The table lists distance to the site's neighbours and change in volume per atom for 9 point defects in crystals that contain strontium, calculated with PBEsol in Quantum ESPRESSO.

```
crystal     crystal structure                      defect  mean distance to neighbours (Å)  change in volume (%)
Sr4Ti3O10              I4/mmm                       10% N                           1.9524                 0.836
SrCaTi2O6               I-42m  Sb-doped, cell of 40 atoms                           1.9726                 1.458
Sr2HfTiO6                I4/m  Zr-doped, cell of 40 atoms                           2.0582                 2.004
Sr2GaSbO6              P4/mbm  Pb-doped, cell of 40 atoms                           2.1379                 4.884
BaSrHf2O6                Cmmm                     8.33% N                           2.1416                 1.065
BaNaSrClO6              F-43m  Li-doped, cell of 40 atoms                           2.2075                −1.265
SrSi2                  P4_132                    12.5% Ge                           2.4460                 1.213
BaSrTi2O6                  Cm                     16.7% P                           2.4590                27.914
Sr2PH                    P3m1  Ba-doped, cell of 36 atoms                           3.0668                 0.603
```

The largest change in volume per atom belongs to BaSrTi2O6 with 16.7% P (27.914 %), the smallest to Li-doped BaNaSrClO6 (−1.265 %). No clear link between distance to the site's neighbours and change in volume per atom appears here. The distance to the site's neighbours of SrSi2 with 12.5% Ge (2.4460 Å) is close to that of BaSrTi2O6 with 16.7% P (2.4590 Å). Their changes in volume per atom, 1.213 % and 27.914 %, are not.